## Crystals of space group Cm: band gap and effective electron mass

This table holds calculated band gap and effective electron mass for 11 crystals of space group Cm. The calculations used r2SCAN+D3(BJ) as implemented in VASP.

\begin{tabular}{lrr}
\hline
crystal & band gap (eV) & electron mass (mₑ) \\
\hline
Be2IBr3 & 5.41 & 0.556 \\
ZrSn3Se7S & 0.52 & 0.480 \\
Si2Te3S & 0.92 & 0.532 \\
Ga2In2Te2SeS & 0.71 & 0.137 \\
Al8Te2Se3S3 & 1.45 & 0.482 \\
Be2Br3Cl & 6.14 & 0.560 \\
GaSb3Te2Se3S & 0.49 & 0.236 \\
InBiS3 & 1.49 & 0.826 \\
Bi2Sb4Te9 & 0.42 & 0.119 \\
Ga5InSe6 & 1.26 & 0.139 \\
Al3B3PN5 & 1.47 & 0.762 \\
\hline
\end{tabular}

Where the band gap is larger, the effective electron mass is usually larger too. Compare Be2IBr3 and Al3B3PN5: band gap 5.41 eV against 1.47 eV, effective electron mass 0.556 mₑ against 0.762 mₑ. Despite the larger band gap, Be2IBr3 has the smaller effective electron mass. Of all entries, Be2Br3Cl shows the largest band gap (6.14 eV) and Bi2Sb4Te9 the smallest band gap (0.42 eV).